Computed band gaps in crystals of three elements

Below are 10 crystals of three elements. Their band gaps come from SCAN calculations run in GPAW. These values rest on structures relaxed earlier with PBEsol. Mean atomic masses are given for comparison. They follow from the formula and are not an output of the calculations.

```
crystal   structure  mean atomic mass (u)  band gap (eV)
YScO3          P3m1                  36.4          4.175
Hf3SnO8       P-4m2                  65.2          3.217
Al2HgS4         I-4                  54.7          2.637
Rb2PtCl6      Fm-3m                  64.3          2.300
Ga2HgS4         I-4                  66.9          2.087
ScGaN2         R-3m                  35.7          1.897
GaAlP2        P-4m2                  39.7          1.866
Ca2PCl         R-3m                  36.6          1.710
LiInS2         Pmmm                  46.5          0.412
Al2CuSe4     spinel                  61.9          0.000
```

The largest band gap in the set belongs to YScO3 at 4.175 eV, the smallest to Al2CuSe4 at 0.000 eV. There is no clear connection here between the mean atomic mass and the band gap.